## Calculated band gaps of crystals that contain nitrogen

Calculations were carried out with VASP 6.6.1 at the HSE06 level for 11 crystals that contain nitrogen. The band gaps obtained are listed below. Structural relaxation had been performed with LDA before the calculations reported here. The mean atomic mass was determined from the formula of each crystal, not from the calculations.

| crystal | band gap (eV) | mean atomic mass (u) |
|---|---|---|
| BN (wurtzite) | 6.51 | 12.41 |
| TiSi5N8 (I-4) | 4.26 | 21.45 |
| ScInN2 (P3m1) | 2.63 | 46.95 |
| Ga5InN6 (P-3m1) | 1.97 | 45.62 |
| Sc5GaN6 (P-62m) | 1.86 | 31.55 |
| Y2Sc6AlInN10 (P1) | 1.51 | 36.47 |
| YSc6GaN8 (Pm) | 1.09 | 33.78 |
| TaNbN2 (Imm2) | 0.84 | 75.47 |
| Ga5InSbN5 (P3m1) | 0.00 | 54.60 |
| In4PN3 (P-43m) | 0.00 | 66.53 |
| Al3Ga5Sb3As2N3 (P3m1) | 0.00 | 61.67 |

A tendency is observed for the band gap to be smaller where the mean atomic mass is higher. ScInN2 goes against this: its mean atomic mass is higher than that of YSc6GaN8 (46.95 u against 33.78 u), yet its band gap is larger (2.63 eV against 1.09 eV).